## Crystals of three elements: maximum zone-centre phonon frequency without LO shift, minimum optical phonon frequency and elastic constant C13

This screening covers 8 crystals of three elements. For each crystal, the maximum zone-centre phonon frequency without LO shift, minimum optical phonon frequency and elastic constant C13 were computed at the HSE06 level using VASP 6.6.1.

| crystal | structure | max. phonon at Γ, no LO shift (cm⁻¹) | min. optical phonon at Γ (cm⁻¹) | C13 (GPa) |
|---|---|---|---|---|
| CsZnSb | P-6m2 | 197 | 53.1 | 6.11 |
| ScInS2 | R-3m | 321 | 46.2 | 28.70 |
| NaBeBi | P6_3/mmc | 498 | 36.6 | 6.98 |
| CsZnAs | P-6m2 | 231 | 60.3 | 10.01 |
| B2AsP | P-4m2 | 786 | 262.9 | 73.89 |
| CsZnP | P-6m2 | 305 | 65.4 | 7.83 |
| B2PN | P-4m2 | 953 | 433.3 | 117.94 |
| AlAgTe2 | P-4m2 | 347 | 46.2 | 37.32 |

The elastic constant C13 of B2PN is the highest in this set, at 117.94 GPa. At the other end, CsZnSb has an elastic constant C13 of 6.11 GPa. Crystals with a higher elastic constant C13 tend to have a higher maximum zone-centre phonon frequency without LO shift. The trend is not strict. ScInS2 and NaBeBi run against this trend. ScInS2 has the higher elastic constant C13 (28.70 GPa against 6.98 GPa). Yet its maximum zone-centre phonon frequency without LO shift is lower, at 321 cm⁻¹ against 498 cm⁻¹. Along CsZnP 7.83 GPa, CsZnAs 10.01 GPa, CsZnSb 6.11 GPa, the elastic constant C13 goes up at some steps and down at others. Only one element changes, moving down a single group. 3 crystals in the table contain phosphorus. Their mean elastic constant C13 is 66.55 GPa. The remaining crystals average 17.82 GPa.